A look at maximum atomic spin moment and band gap on the k-point mesh in crystals of space group Cmcm that contain lead

Calculations with PBE+U in VASP 6.6.1 give the maximum atomic spin moment and band gap on the k-point mesh of 8 crystals of space group Cmcm that contain lead, collected in the table below. A gap below 0.1 eV counts as zero. No calculation was needed for the mean atomic mass, which the formula determines.

| crystal | mean atomic mass (u) | max. spin moment of an atom (μB) | gap on the k-point mesh (eV) |
|---|---|---|---|
| Lu3CrPbO8 | 70.2 | 1.10 | 0.7 |
| RbNiPbF7 | 48.4 | 1.84 | 2.0 |
| La3MnPbO8 | 62.1 | 1.96 | 1.5 |
| NaMnPbO4 | 49.9 | 2.01 | 0.6 |
| NaCoPbO4 | 50.4 | 2.91 | 0.6 |
| La3FePbO8 | 62.1 | 4.17 | 0.5 |
| EuIr3Pb6 | 197.2 | 6.77 | 0.0 |
| GdAu3Pb6 | 199.1 | 7.10 | 0.0 |

By and large, the larger the maximum atomic spin moment, the smaller the band gap on the k-point mesh. The tendency has exceptions, among them RbNiPbF7 and Lu3CrPbO8. Although the maximum atomic spin moment of RbNiPbF7 is larger, at 1.84 μB against 1.10 μB, its band gap on the k-point mesh is larger: 2.0 eV against 0.7 eV.